Crystals of space group R3m compared by elastic constant C12, mean nearest-neighbour distance and Poisson's ratio

Using UPET with PET-MAD-S 1.6, we calculated the elastic constant C12, mean nearest-neighbour distance and Poisson's ratio of 13 crystals of space group R3m. Here are the numbers.

```
crystal       C12 (GPa)  mean nearest-neighbour distance (Å)  Poisson's ratio
TiSi4C5          105.56                                 1.90             0.22
TiVC              86.41                                 2.04             0.36
AlInSbN           46.22                                 2.15             0.33
TaNb3WC5         161.10                                 2.22             0.29
Al5B2As5P2        45.45                                 2.27             0.24
Ga5As2P3          41.66                                 2.38             0.24
InCuSeS           46.21                                 2.41             0.34
ZnHg4S5           44.87                                 2.49             0.38
Al4Sb3As          34.78                                 2.59             0.27
Al2In3Sb3As2      33.13                                 2.63             0.29
Ba2HF3            33.90                                 2.68             0.28
Hg2AsI            31.42                                 2.69             0.37
SrCuAgSi          44.86                                 2.69             0.28
```

The highest Poisson's ratio in the table belongs to ZnHg4S5 (0.38), and the lowest to TiSi4C5 (0.22). In this table there is no clear relation between the Poisson's ratio and the mean nearest-neighbour distance.